The formation energy and mean nearest-neighbour distance of crystals of space group Pmm2 that contain nickel from calculation

Listed in the table are the formation energy and mean nearest-neighbour distance of 15 crystals of space group Pmm2 that contain nickel, computed with PBEsol using the VASP 6.6.1 code. The mean atomic mass in the table is not a calculated result. It follows directly from the chemical formula.

```
crystal,formation energy (eV/atom),mean atomic mass (u),mean nearest-neighbour distance (Å)
NiAg2GeO4,-0.87,51.38,2.011
Al6Ni3PtRh2,-0.84,61.57,2.528
Ti2Ni3PdSi2,-0.67,54.30,2.503
TaAl3Co6Ni2,-0.28,61.07,2.436
NiCuAuSn,-0.06,109.48,2.633
MnFeCo2Ni4,-0.04,57.93,2.451
In2NiAu4Sn,-0.04,149.37,2.724
Ni2PdPt,-0.01,104.72,2.556
FeNi,-0.01,57.27,2.451
NiCu2Ag3Sn2,0.01,93.35,2.703
Co2Ni3Pd2Pt,0.02,87.73,2.532
NiIrRu2,0.05,113.26,2.577
NiRu3,0.09,90.48,2.569
Mn2NiCuBiSb,0.10,93.81,2.565
InNi3Cu3Sn,0.27,75.03,2.431
```

A higher mean atomic mass and a larger mean nearest-neighbour distance tend to go together in these crystals, even if not every crystal fits the pattern. One exception is worth pointing out: InNi3Cu3Sn has a higher mean atomic mass than Ti2Ni3PdSi2 (75.03 u against 54.30 u), but its mean nearest-neighbour distance is smaller, 2.431 Å compared with 2.503 Å. In2NiAu4Sn stands out with the largest mean nearest-neighbour distance in the table (2.724 Å), while the smallest mean nearest-neighbour distance belongs to NiAg2GeO4 (2.011 Å).